### Computed density of states near the Fermi level and work function across films that contain vanadium

The table lists the density of states near the Fermi level and work function of 15 films that contain vanadium. All values were calculated with r2SCAN in VASP 6.6.1. The crystal structures were relaxed beforehand with PBE.

| crystal | crystal structure | film | DOS within 0.2 eV of the Fermi level (states/eV per atom) | work function (eV) |
|---|---|---|---|---|
| V2NiB3(001) | – | 9 Å, Ni at the surface | 0.5 | 5.3 |
| VPt2(001) | Immm | 16.8 Å | 1.0 | 5.3 |
| VB2(11-20) | P6/mmm | 9.0 Å | 0.4 | 5.2 |
| VCoNiSi6(100) | I4mm | 7.2 Å | 0.4 | 4.7 |
| VWN2(100) | Imm2 | 5.7 Å | 0.6 | 4.6 |
| TiVSi4(010) | P2_1/m | 7.1 Å | 0.5 | 4.6 |
| Ta2V3B10(11-20) | – | 8 Å, Ta at the surface | 0.2 | 4.5 |
| VNi2(010) | Immm | 7.1 Å | 1.2 | 4.5 |
| V2Ga5(100) | P4/mbm | 4.5 Å | 0.9 | 4.5 |
| Ta3V2WC6(11-20) | – | 9 Å, W at the surface | 0.4 | 4.5 |
| Ta2VC3(001) | Immm | 4.7 Å | 0.7 | 4.2 |
| V3B2(100) | P4/mbm | 11.5 Å | 0.6 | 4.1 |
| V2CN(110) | P4/mmm | 6.2 Å | 0.9 | 4.0 |
| VB(001) | Cmcm | 8.9 Å | 0.4 | 3.9 |
| Zr3Ti2VC6(010) | C2/m | 4.8 Å | 0.5 | 3.5 |

Among the 4 crystals that contain carbon, the mean work function is 4.0 eV. Among the others it is 4.7 eV. Sorting by density of states near the Fermi level does not sort the work function in any clear way.